For 13 crystals that contain nickel, density of states near the Fermi level and degree of spin polarisation near the Fermi level were computed at the rSCAN level using VASP and are summarized in the table. Crystal structures were relaxed beforehand with r2SCAN. Unlike the other columns, the mean atomic mass follows from the chemical formula rather than from calculation.

| crystal | DOS within 0.2 eV of the Fermi level (states/eV per atom) | mean atomic mass (u) | degree of spin polarisation (%) |
|---|---|---|---|
| CoNi2Ir3Si3 (P3m1) | 0.482 | 93.03 | 21 |
| FeNi2Ir3Si3 (P3m1) | 0.478 | 92.68 | 15 |
| FeCoNiPt (P4mm) | 0.558 | 92.14 | 53 |
| MnFeNiPt (P4mm) | 0.833 | 91.14 | 65 |
| TiFeNiPt (P4mm) | 0.760 | 89.37 | 66 |
| Fe5Ni2Pd2Pt (P4mm) | 0.686 | 80.45 | 60 |
| Mn2Ni5Pt (P4/mmm) | 0.507 | 74.80 | 26 |
| Fe5Co2Ni2Pt (P4mm) | 0.701 | 70.96 | 61 |
| Ni7Sb (Fm-3m) | 1.150 | 66.58 | 65 |
| NiBiO3 (R3m) | 0.127 | 63.13 | 98 |
| Co2Ni (CdI2 type) | 0.872 | 58.85 | 70 |
| CoNi (NiAs type) | 0.991 | 58.81 | 73 |
| Fe2Ni (CdI2 type) | 0.922 | 56.79 | 71 |

In most cases the degree of spin polarisation near the Fermi level is lower where the mean atomic mass is higher. MnFeNiPt deviates from this trend: its mean atomic mass (91.14 u) exceeds that of Mn2Ni5Pt (74.80 u), yet its degree of spin polarisation near the Fermi level (65 %) is higher than that of Mn2Ni5Pt (26 %). A second exception is TiFeNiPt against Fe5Co2Ni2Pt: the mean atomic mass of TiFeNiPt is higher (89.37 u against 70.96 u), yet its degree of spin polarisation near the Fermi level is higher (66 % against 61 %).